The volume per atom and density of elemental crystals

The table lists the volume per atom and density of 15 elemental crystals, calculated with RPBE+D4 in VASP.

| crystal | structure | volume per atom (Å³) | density (g/cm³) |
|---|---|---|---|
| B | Pmmn | 7.82 | 2.3 |
| Cu | Cmcm | 11.83 | 8.9 |
| Os | hcp | 13.95 | 22.6 |
| Pt | fcc | 15.05 | 21.5 |
| Al | C2/m | 15.57 | 2.9 |
| Al | hcp | 15.66 | 2.9 |
| Ge | Cmcm | 18.20 | 6.6 |
| Ge | Cmmm | 18.23 | 6.6 |
| Ge | I4_1/amd | 18.24 | 6.6 |
| Si | diamond | 19.49 | 2.4 |
| Se | P3_121 | 22.90 | 5.7 |
| Sb | hcp | 25.31 | 8.0 |
| Sb | fcc | 25.45 | 7.9 |
| Sb | Pm-3m | 28.20 | 7.2 |
| Te | P3_121 | 30.75 | 6.9 |

With 30.75 Å³, Te shows the largest volume per atom. B shows the smallest, with 7.82 Å³. Across these crystals, the density does not follow the volume per atom in any evident way. In g/cm³, density is 1.6605 times the ratio of mean atomic mass, in u, to volume per atom, in Å³. For the 3 crystals that contain antimony, the volume per atom averages 26.32 Å³, compared with 17.31 Å³ for the rest.